**Computed volume per atom and minimum direct gap for crystals that contain cadmium**

This table collects AM05 results for the volume per atom and minimum direct gap of 12 crystals that contain cadmium. I performed the calculations with VASP. The mean atomic mass is taken from the formula of each crystal and does not come from the computations.

```
crystal    structure  volume per atom (Å³)  mean atomic mass (u)  minimum direct gap (eV)
CdTe        wurtzite                  34.7                   120                      0.7
Cd2TeSe         P3m1                  31.6                   108                      0.2
Cd5Se2S3       I-4m2                  26.4                    82                      0.8
Ga2CdSe4         I-4                  25.9                    81                      1.4
CsYCdN2        P-4m2                  24.3                    72                      1.4
Al4CdAs4S        R3m                  23.3                    55                      1.5
RbYCdN2        P-4m2                  23.2                    63                      1.3
CdPbS2          R-3m                  22.7                    96                      1.1
Ga2CdS4          I-4                  22.7                    54                      2.3
CdZnS2           R3m                  22.1                    60                      1.4
CdS        NiAs type                  20.2                    72                      0.7
CdS        rock salt                  19.9                    72                      1.8
```

At the upper end of the minimum direct gap values lies Ga2CdS4 with 2.3 eV. At the lower end lies Cd2TeSe with 0.2 eV. A higher mean atomic mass mostly goes along with a smaller minimum direct gap in this set.

Compare CdS (rock salt) and CdZnS2. The mean atomic mass of CdS (rock salt) is higher (72 u against 60 u), but its minimum direct gap is larger (1.8 eV against 1.4 eV), contrary to the tendency. Among the crystals, 3 contain selenium. Their mean minimum direct gap is 0.8 eV, compared with 1.4 eV for the others.